Overview of net spin moment per atom and work function in films that contain cobalt

This table collects calculated net spin moment per atom and work function for 6 films that contain cobalt. The calculations used BLYP and were carried out in VASP 6.6.1. All structures had previously been relaxed with PBEsol.

```
crystal                crystal structure                     film  net moment per atom (μB)  work function (eV)
CoCu2(001)                             –  11 Å, Cu at the surface                       0.5                 4.3
Co3Rh(311)                    Cu3Au type                    6.5 Å                       1.6                 4.3
CoCuAg(001)                            –  11 Å, Ag at the surface                       0.5                 4.4
CoNiCu(001)                            –  11 Å, Ni at the surface                       0.8                 4.4
Al13Co6Ni3Pt2Ir6(110)                  –   8 Å, Pt at the surface                       0.1                 4.5
CoCuRu(001)                            –  11 Å, Ru at the surface                       0.0                 4.9
```

At 1.6 μB, the net spin moment per atom of Co3Rh(311) is the largest in the set. The net spin moment per atom of CoCuRu(001), 0.0 μB, is the smallest. Ranked by work function, the crystals largely fall in the reverse order in net spin moment per atom, but the match is not exact. The tendency does not hold for CoNiCu(001) and CoCu2(001). Although CoNiCu(001) has a larger work function (4.4 eV against 4.3 eV), its net spin moment per atom is larger (0.8 μB against 0.5 μB).